Table of maximum gap near the Fermi level and maximum atomic spin moment for point defects in crystals that contain gallium

Below are the maximum gap near the Fermi level and maximum atomic spin moment of 8 point defects in crystals that contain gallium. Each value was computed with PBE+D3 in GPAW 26.7.0. The crystal structures were relaxed beforehand with PBE.

```json
[
  {"crystal": "Al2Ga2As3P", "crystal structure": "Cm", "defect": "Ga-on-As antisite (site 3 of 3), cell of 32 atoms", "max. gap near the Fermi level (eV)": 0.342, "max. spin moment of an atom (μB)": 0.01},
  {"crystal": "Al2GaInP4", "crystal structure": "P-42m", "defect": "Pb-doped, cell of 32 atoms", "max. gap near the Fermi level (eV)": 0.889, "max. spin moment of an atom (μB)": 0.09},
  {"crystal": "AlGa2N3", "crystal structure": "P3m1", "defect": "Ga interstitial, cell of 37 atoms", "max. gap near the Fermi level (eV)": 1.049, "max. spin moment of an atom (μB)": 0.17},
  {"crystal": "GaP", "crystal structure": "wurtzite", "defect": "Ga vacancy, cell of 35 atoms", "max. gap near the Fermi level (eV)": 1.132, "max. spin moment of an atom (μB)": 0.11},
  {"crystal": "GaAlP2", "crystal structure": "P3m1", "defect": "Ga vacancy, cell of 35 atoms", "max. gap near the Fermi level (eV)": 1.280, "max. spin moment of an atom (μB)": 0.15},
  {"crystal": "MgGa2O4", "crystal structure": "spinel", "defect": "Ga vacancy, cell of 27 atoms", "max. gap near the Fermi level (eV)": 2.542, "max. spin moment of an atom (μB)": 0.27},
  {"crystal": "AlGaO3", "crystal structure": "C2/m", "defect": "16.7% Mg", "max. gap near the Fermi level (eV)": 2.987, "max. spin moment of an atom (μB)": 0.10},
  {"crystal": "Al3GaO6", "crystal structure": "R3", "defect": "Ga vacancy, cell of 39 atoms", "max. gap near the Fermi level (eV)": 4.266, "max. spin moment of an atom (μB)": 0.30}
]
```

With some exceptions, the crystals with larger maximum atomic spin moments are also those with larger maximum gaps near the Fermi level. The tendency does not hold for the Ga interstitial in AlGa2N3 and AlGaO3 with 16.7% Mg. The maximum atomic spin moment of the Ga interstitial in AlGa2N3, 0.17 μB, is larger than that of AlGaO3 with 16.7% Mg, 0.10 μB, but its maximum gap near the Fermi level, 1.049 eV, is smaller than the 2.987 eV of AlGaO3 with 16.7% Mg. Of the crystals listed, the Ga vacancy in Al3GaO6 has the largest maximum atomic spin moment, 0.30 μB, and the Ga-on-As antisite in Al2Ga2As3P has the smallest, 0.01 μB. The 4 crystals that contain phosphorus have a mean maximum atomic spin moment of 0.09 μB. For the others the mean is 0.21 μB.